This table gathers calculated volume per atom, density and isotopically pure lattice thermal conductivity at 300 K for 6 crystals of three elements. The calculations were done in UPET with PET-OMat-S+D3(BJ). The mean atomic mass in the table is not a result of the calculations. It follows directly from the formula.

\begin{tabular}{lrrrr}
\hline
crystal & volume per atom (Å³) & mean atomic mass (u) & density (g/cm³) & lattice thermal conductivity at 300 K, single isotopes (W/(m K)) \\
\hline
NbFeSb (half-Heusler) & 17.09 & 90.17 & 8.76 & 30 \\
Ga2AsP (P-4m2) & 21.51 & 61.34 & 4.73 & 36 \\
GaIn3N4 (P6\_3mc) & 14.58 & 58.78 & 6.69 & 56 \\
InAlN2 (R3m) & 12.96 & 42.45 & 5.44 & 87 \\
KLiSe (P4/nmm) & 23.28 & 41.67 & 2.97 & 5 \\
NaBeP (P6\_3/mmc) & 16.25 & 20.99 & 2.15 & 17 \\
\hline
\end{tabular}

Of the crystals in the table, NbFeSb has the highest density, at 8.76 g/cm³, and NaBeP has the lowest density, at 2.15 g/cm³. On the whole, the mean atomic mass goes up with the density: where the density is higher, the mean atomic mass tends to be higher too.

GaIn3N4 and Ga2AsP go against this. Although GaIn3N4 has the higher density of the two, 6.69 g/cm³ against 4.73 g/cm³, its mean atomic mass is lower, 58.78 u against 61.34 u. The comparison between Ga2AsP and GaIn3N4 is settled by volume. With 21.51 Å³ per atom against 14.58 Å³, the atoms of Ga2AsP are spread out enough that, despite their greater mass, its density ends up lower, since density is the mean atomic mass divided by the volume per atom.